The table lists longitudinal speed of sound, volume per atom and bulk modulus for 17 crystals that contain copper, calculated with EAM in LAMMPS.

```
crystal             longitudinal speed of sound (km/s)  volume per atom (Å³)  bulk modulus (GPa)
Co4NiCu (Cm)                                       5.4                  11.2                 172
CoNiCu (C2/m)                                      5.3                  11.3                 155
Co6CuPd (Pmm2)                                     5.1                  11.7                 168
NiCu6 (C2/m)                                       4.9                  11.8                 146
NiCu3 (Cu3Au type)                                 4.9                  11.6                 133
CoCu3 (Pmm2)                                       4.8                  11.8                 135
Co2Cu2Ag (R-3m)                                    4.4                  12.9                 129
NiCu2Pt (I4/mmm)                                   4.4                  11.7                 181
CoCuAg (Imm2)                                      4.3                  13.7                 134
CoCu2Ag (P-6m2)                                    4.2                  13.3                 121
Co2Cu4PdPt (P4mm)                                  4.2                  12.4                 135
Cu3Pd (Cu3Au type)                                 4.1                  12.7                 123
CuAg (R-3m)                                        4.1                  14.9                 114
Cu4AuPd3 (Pmm2)                                    4.1                  13.7                 144
AlCu2Pt (I-4m2)                                    4.0                  13.1                 128
CoCu3Pt3 (Imm2)                                    3.9                  12.9                 173
CuPt2W (P4/mmm)                                    3.7                  14.7                 188
```

CuAg has the largest volume per atom in the table, 14.9 Å³. The smallest volume per atom, 11.2 Å³, belongs to Co4NiCu. Crystals with a higher longitudinal speed of sound mostly have a smaller volume per atom. An exception: the longitudinal speed of sound of CoCuAg is higher than that of Cu3Pd (4.3 km/s against 4.1 km/s), whereas its volume per atom is larger (13.7 Å³ against 12.7 Å³). The 5 crystals that contain nickel have a mean volume per atom of 11.5 Å³, the others one of 13.2 Å³.